# Calculated density and net spin moment per atom of crystals of space group P4_2/mnm

Listed here are 7 crystals of space group P4_2/mnm with their density and net spin moment per atom, calculated with PBE in VASP 6.6.1. Unlike the other columns, the mean atomic mass comes from the formula, not from the calculations.

```
crystal  density (g/cm³)  net moment per atom (μB)  mean atomic mass (u)
Ta2NiO6             8.22                     0.222                  57.4
Ta2FeO6             8.01                     0.445                  57.1
Zn3Co               6.77                     0.023                  63.8
NiO                 5.20                     0.917                  37.3
MnO2                5.05                     1.000                  29.0
CoF2                4.49                     0.000                  32.3
FeF2                4.17                     0.000                  31.3
```

In general, a higher mean atomic mass goes with a higher density, with some exceptions. An exception is Zn3Co. Its mean atomic mass is higher than that of Ta2NiO6 (63.8 u against 57.4 u), but its density is lower: 6.77 g/cm³ against 8.22 g/cm³. Zn3Co is less dense than Ta2NiO6 despite its heavier atoms, because each atom takes up more room, at 15.6 Å³ against 11.6 Å³. The density ranges from 4.17 g/cm³ for FeF2 to 8.22 g/cm³ for Ta2NiO6. Crystals that contain oxygen (4 of them) have a mean density of 6.62 g/cm³, compared with 5.14 g/cm³ for the others.